Listed here are the ionisation energy and minimum direct gap of 7 films with (11-20) faces. All values were obtained from vdW-DF calculations run in SIESTA 5.4.2. Geometries were taken from a previous relaxation with PBE.

```
crystal	crystal structure	film	ionisation energy (eV)	minimum direct gap (eV)
LiTaO3(11-20)	R3c	10.4 Å	6.737	3.4
PbSbAsO6(11-20)	P312	7.8 Å	7.218	2.4
AlBN2(11-20)	P3m1	5.7 Å	5.184	2.4
Al2PN(11-20)	R3m	7.0 Å	5.327	1.5
Ga2In3As4P(11-20)	R3m	8.4 Å	5.049	1.0
SiC(11-20)	P-6m2	6.2 Å	5.210	0.9
Ga2SbP(11-20)	R3m	6.2 Å	4.869	0.4
```

Minimum direct gap and ionisation energy follow each other loosely: the crystals with a larger minimum direct gap are mostly those with a higher ionisation energy. A counterexample is given by AlBN2(11-20) and Al2PN(11-20). Although AlBN2(11-20) has the larger minimum direct gap (2.4 eV against 1.5 eV), a lower ionisation energy is obtained for it (5.184 eV against 5.327 eV). When only the 3 crystals that contain phosphorus are considered, the mean ionisation energy is 5.082 eV. The rest average 6.087 eV.